# Calculated maximum gap near the Fermi level, maximum atomic spin moment and distance to the site's neighbours across antimony-doped crystals

The table lists the maximum gap near the Fermi level, maximum atomic spin moment and distance to the site's neighbours of 15 antimony-doped crystals, which we calculate with PBEsol in VASP 6.6.1.

```
crystal    crystal structure                      defect  max. gap near the Fermi level (eV)  max. spin moment of an atom (μB)  mean distance to neighbours (Å)
KAlSiO4                 P6_3  Sb-doped, cell of 42 atoms                                2.28                               0.2                           1.9544
SiO2                    C2/c  Sb-doped, cell of 24 atoms                                3.48                               0.2                           1.9831
ZrHfGe2O8                I-4  Sb-doped, cell of 24 atoms                                2.10                               0.2                           2.0082
GeC3O8                    C2  Sb-doped, cell of 24 atoms                                2.43                               0.2                           2.0257
Si3N4                   P31c  Sb-doped, cell of 28 atoms                                1.58                               0.2                           2.0328
Si7Ge5N16                 P1  Sb-doped, cell of 28 atoms                                1.89                               0.2                           2.0637
Mg2HfSiO6                 R3  Sb-doped, cell of 40 atoms                                2.33                               0.2                           2.1325
KMgF3       cubic perovskite  Sb-doped, cell of 40 atoms                                4.69                               0.3                           2.2302
ZrSiO4              I4_1/amd  Sb-doped, cell of 48 atoms                                2.55                               0.3                           2.2401
K2PdCl4               P4/mmm  Sb-doped, cell of 28 atoms                                1.67                               0.3                           2.6325
ZnGa2S4                  I-4  Sb-doped, cell of 35 atoms                                1.27                               0.2                           2.6759
MnS                     R-3m  Sb-doped, cell of 28 atoms                                0.24                               4.1                           2.7212
CdS                 wurtzite  Sb-doped, cell of 36 atoms                                0.48                               0.2                           2.7270
Zn3CdSeS3                R3m  Sb-doped, cell of 32 atoms                                1.11                               0.2                           2.7305
Mg2SeS                   R3m  Sb-doped, cell of 28 atoms                                1.22                               0.3                           2.7975
```

The distance to the site's neighbours reaches its maximum for Sb-doped Mg2SeS (2.7975 Å) and its minimum for Sb-doped KAlSiO4 (1.9544 Å). Where the distance to the site's neighbours is larger, the maximum gap near the Fermi level is usually smaller. Sb-doped KMgF3 and Sb-doped KAlSiO4 run against this tendency: Sb-doped KMgF3 has the larger distance to the site's neighbours of the two (2.2302 Å against 1.9544 Å), yet its maximum gap near the Fermi level, 4.69 eV, is larger than that of Sb-doped KAlSiO4, 2.28 eV. Sb-doped ZrSiO4 and Sb-doped ZrHfGe2O8 likewise break the pattern. Sb-doped ZrSiO4 shows the larger distance to the site's neighbours, 2.2401 Å compared with 2.0082 Å, but its maximum gap near the Fermi level is larger, at 2.55 eV compared with 2.10 eV for Sb-doped ZrHfGe2O8. The distance to the site's neighbours barely separates Sb-doped KMgF3 (2.2302 Å) from Sb-doped ZrSiO4 (2.2401 Å), yet their maximum gap near the Fermi level differs clearly, at 4.69 eV and 2.55 eV. Splitting the table, we find a mean distance to the site's neighbours of 2.7304 Å for the 5 crystals that contain sulfur and of 2.1303 Å for all others.